### The longitudinal speed of sound and Debye temperature of crystals that contain titanium

Here the calculated longitudinal speed of sound and Debye temperature are shown for 15 crystals that contain titanium. The values come from PBE calculations carried out in VASP.

| crystal | structure | longitudinal speed of sound (km/s) | elastic Debye temperature (K) |
|---|---|---|---|
| Ti2NbB6 | R-3m | 10.5 | 1061 |
| TiCrN2 | P4/mmm | 9.2 | 847 |
| HfTi2N3 | P-3m1 | 7.6 | 681 |
| TiBeCo2 | Heusler | 7.0 | 590 |
| Ba2TiNbO6 | P4/mmm | 6.9 | 554 |
| Ba2TiSnO6 | P4/mmm | 6.5 | 529 |
| TiNi3 | Cu3Au type | 6.3 | 501 |
| BaSrTiSnO6 | Pmm2 | 6.3 | 510 |
| TiMo3 | Cmmm | 6.1 | 420 |
| MgTiGeSnO6 | R3 | 6.0 | 487 |
| Hf3TiO8 | P-43m | 5.7 | 364 |
| Ti3NiPt2Ge3 | I-4m2 | 5.2 | 351 |
| TiZn | R-3m | 5.1 | 356 |
| TiAs | zinc blende | 4.3 | 124 |
| CsRbTiCl6 | F-43m | 2.4 | 137 |

Looking at the Debye temperature column, Ti2NbB6 comes out on top with 1061 K and TiAs at the bottom with 124 K. As a general tendency, the longitudinal speed of sound and the Debye temperature rise together: crystals whose longitudinal speed of sound is higher usually have a higher Debye temperature. MgTiGeSnO6 and TiMo3 are one counterexample. The longitudinal speed of sound of TiMo3 (6.1 km/s) is higher than that of MgTiGeSnO6 (6.0 km/s), but the Debye temperature of TiMo3 (420 K) is lower than that of MgTiGeSnO6 (487 K). It should be kept in mind that some of these crystals exist only on paper, and calculations of this kind cannot show whether all of them can be made.